### Effective electron mass, density and volume per atom for a set of crystals of three elements

Here you will find 10 crystals of three elements, each with its effective electron mass, density and volume per atom. None of these values are measured. They come from PW91 calculations run in SIESTA 5.4.2. Keep in mind that PW91 usually overestimates volumes slightly. The densities are therefore a little too low.

| crystal | structure | electron mass (mₑ) | density (g/cm³) | volume per atom (Å³) |
|---|---|---|---|---|
| TiC2O6 | C222 | 1.97 | 2.7 | 11.7 |
| MgZn4S5 | R3m | 0.19 | 3.5 | 21.1 |
| Si2GeO6 | C2 | 0.57 | 3.2 | 12.9 |
| BaAu2O4 | I4_1/a | 2.37 | 9.0 | 15.7 |
| ScInO3 | C2/m | 0.41 | 5.3 | 13.1 |
| Si2CO6 | C222 | 0.92 | 2.6 | 11.8 |
| Cd4HgS5 | R3m | 0.09 | 5.1 | 26.3 |
| LuNbO4 | P2_1 | 1.97 | 7.7 | 12.0 |
| BaLiF3 | cubic perovskite | 0.58 | 5.2 | 13.0 |
| Mg6ZnS7 | R-3m | 0.39 | 2.9 | 18.0 |

The effective electron mass and the volume per atom mostly move in opposite directions: a larger effective electron mass usually comes with a smaller volume per atom. BaAu2O4 and Si2GeO6 go against this tendency. BaAu2O4 has the larger effective electron mass of the two (2.37 mₑ against 0.57 mₑ), yet its volume per atom (15.7 Å³) is larger than that of Si2GeO6 (12.9 Å³). Averaging the effective electron mass over the 6 crystals that contain oxygen gives 1.37 mₑ. The same average over the other crystals gives 0.31 mₑ. The largest effective electron mass here is that of BaAu2O4, 2.37 mₑ, and the smallest is that of Cd4HgS5, 0.09 mₑ.